**Maximum zone-centre phonon frequency without LO shift and elastic constant C11 of crystals of space group R3m**

Calculated maximum zone-centre phonon frequency without LO shift and elastic constant C11 are given for 19 crystals of space group R3m. The calculations were done with LDA in VASP.

```
crystal      max. phonon at Γ, no LO shift (cm⁻¹)  C11 (GPa)
ZnSiN2                                       1011     357.91
B2PN                                         1005     466.16
MgGeN2                                        837     279.30
AlBSbN                                        837     226.11
MgSnN2                                        678     239.62
YSc2AlN4                                      676     410.65
ScZnInO4                                      654     268.09
BaTiO3                                        511     297.14
AlGa4As3P2                                    441     154.24
Al5SbAs3P                                     432     131.11
Al2Ga2InAs5                                   371     129.00
Al2SbAs                                       361     113.99
MgZnTe2                                       273      72.42
ZnCdTe2                                       182      77.96
GeS                                           155     138.41
CdPbTeSe                                      135      91.14
RbKIBr                                        130      27.10
GeSe                                          125     128.28
GeTe                                          125     112.77
```

- The crystals that contain nitrogen number 6. A mean maximum zone-centre phonon frequency without LO shift of 841 cm⁻¹ is found for them, against 300 cm⁻¹ for the rest.
- In most cases, a higher elastic constant C11 goes with a higher maximum zone-centre phonon frequency without LO shift. Exceptions may occur.
- GeSe is an exception. Its elastic constant C11 is higher than that of MgZnTe2 (128.28 GPa against 72.42 GPa). Yet its maximum zone-centre phonon frequency without LO shift, 125 cm⁻¹, is lower than that of MgZnTe2, 273 cm⁻¹.

These results do not establish that all of the crystals can be made. Some exist only on paper.